### Calculated mean nearest-neighbour distance, density and minimum direct gap of crystals of space group R3

For 12 crystals of space group R3 we computed the mean nearest-neighbour distance, density and minimum direct gap at the r2SCAN+D4 level in the unnamed plane-wave code. The results are given in the following table. We list the mean atomic mass for reference. It is taken from the formula rather than computed.

```
crystal	mean atomic mass (u)	mean nearest-neighbour distance (Å)	density (g/cm³)	minimum direct gap (eV)
K3SI	55	3.153	2.15	2.3
Mg5ZnS6	32	2.395	2.39	3.9
SiBPN4	18	1.492	2.56	5.2
Li3SI	36	2.524	2.85	4.1
Mg5ZnO6	24	1.963	3.34	3.6
Mg5ZnSe6	55	2.516	3.60	3.1
AlGa4InP6	51	2.368	4.01	1.7
AlGa4InAs6	73	2.458	5.15	0.9
AlGa4InSb6	96	2.659	5.39	0.3
AlGa3O6	33	1.896	5.95	4.5
AlGa4InN6	42	1.932	5.96	2.2
Ag3SI	97	2.625	6.92	1.4
```

The largest minimum direct gap in the table belongs to SiBPN4 (5.2 eV), and the smallest to AlGa4InSb6 (0.3 eV). Crystals with a higher mean atomic mass tend to have a smaller minimum direct gap, though not in every case. For Li3SI against Mg5ZnO6 it works the other way: the higher mean atomic mass belongs to Li3SI (36 u against 24 u), but the minimum direct gap of Li3SI is larger (4.1 eV against 3.6 eV). If we take only the 4 crystals that contain indium, the mean minimum direct gap is 1.3 eV. For the rest it is 3.5 eV.